### Calculated maximum zone-centre phonon frequency without LO shift and mean nearest-neighbour distance for crystals that contain antimony

I calculated the maximum zone-centre phonon frequency without LO shift and mean nearest-neighbour distance of 15 crystals that contain antimony with SevenNet-l3i5, using SevenNet 0.13.0, and the values are collected in the table below.

```
crystal            max. phonon at Γ, no LO shift (cm⁻¹)  mean nearest-neighbour distance (Å)
InSb (wurtzite)                                     156                               2.8737
LaSb3O9 (C222_1)                                    804                               1.9235
Al2SbAs (P-4m2)                                     330                               2.5716
Fe2BiSbO6 (R3)                                      696                               2.0192
Ca3Al2GaSb (Imm2)                                   347                               2.8727
GaInSbP (Pmm2)                                      319                               2.5496
MnFeSb2O6 (R3)                                      586                               2.0110
Na3Sb (P6_3/mmc)                                    181                               3.1442
TaNb2SbO10 (P4mm)                                   974                               1.9213
TaSbO5 (I4mm)                                       982                               1.9148
Sr2SbF (P4/mmm)                                     148                               2.8079
In8AuSb (C222)                                      118                               2.9226
AuBi8Sb (C222)                                       91                               3.0531
GeSb2S4 (I-4m2)                                     217                               2.7212
In4Sb3N (P-4m2)                                     313                               2.6494
```

I see a general trend: a larger mean nearest-neighbour distance usually comes with a lower maximum zone-centre phonon frequency without LO shift. Ca3Al2GaSb and In4Sb3N don't fit the trend. Although Ca3Al2GaSb has the larger mean nearest-neighbour distance (2.8727 Å versus 2.6494 Å), its maximum zone-centre phonon frequency without LO shift is higher: 347 cm⁻¹ against 313 cm⁻¹. Na3Sb comes out on top in mean nearest-neighbour distance at 3.1442 Å, while TaSbO5 sits at the bottom with 1.9148 Å.